## Surface energy and mean nearest-neighbour distance across films with (11-20) faces

The table covers 14 films with (11-20) faces. Each row gives the surface energy and mean nearest-neighbour distance as calculated with PET-OMat-S+D3(BJ) in UPET 0.3.1.

| crystal | crystal structure | film | surface energy (J/m²) | mean nearest-neighbour distance (Å) |
|---|---|---|---|---|
| BeO(11-20) | wurtzite | 8.1 Å | 1.916 | 1.59 |
| AlBPN(11-20) | P3m1 | 9.5 Å | 1.664 | 1.72 |
| AlN(11-20) | wurtzite | 6.3 Å | 2.693 | 1.83 |
| AlGaO3(11-20) | R-3 | 4.9 Å | 1.878 | 1.84 |
| ZnGeN2(11-20) | R3m | 9.7 Å | 1.499 | 1.86 |
| Rb2PdC2(11-20) | P-3m1 | 8.0 Å | 0.426 | 2.10 |
| BeCdSeS(11-20) | R3m | 7.7 Å | 0.503 | 2.19 |
| ZnS(11-20) | wurtzite | 7.7 Å | 0.623 | 2.28 |
| Zn3CdSe2S2(11-20) | P3m1 | 10.0 Å | 0.451 | 2.38 |
| Ga3SbAs2(11-20) | P3m1 | 4.2 Å | 0.607 | 2.46 |
| GaInAs2(11-20) | R3m | 8.3 Å | 0.670 | 2.51 |
| In5SbP4(11-20) | R3m | 4.2 Å | 0.589 | 2.55 |
| Cd5Te4Se(11-20) | R3m | 9.1 Å | 0.352 | 2.74 |
| K5BrCl4(11-20) | R-3m | 4.6 Å | 0.321 | 3.02 |

The mean nearest-neighbour distance and the surface energy tend to move in opposite directions in this table. GaInAs2(11-20) and Rb2PdC2(11-20) go against this: the mean nearest-neighbour distance of GaInAs2(11-20) is larger (2.51 Å against 2.10 Å), yet its surface energy is higher (0.670 J/m² against 0.426 J/m²). A close match in mean nearest-neighbour distance does not mean a close surface energy. AlN(11-20) and ZnGeN2(11-20) have 1.83 Å and 1.86 Å, but 2.693 J/m² and 1.499 J/m².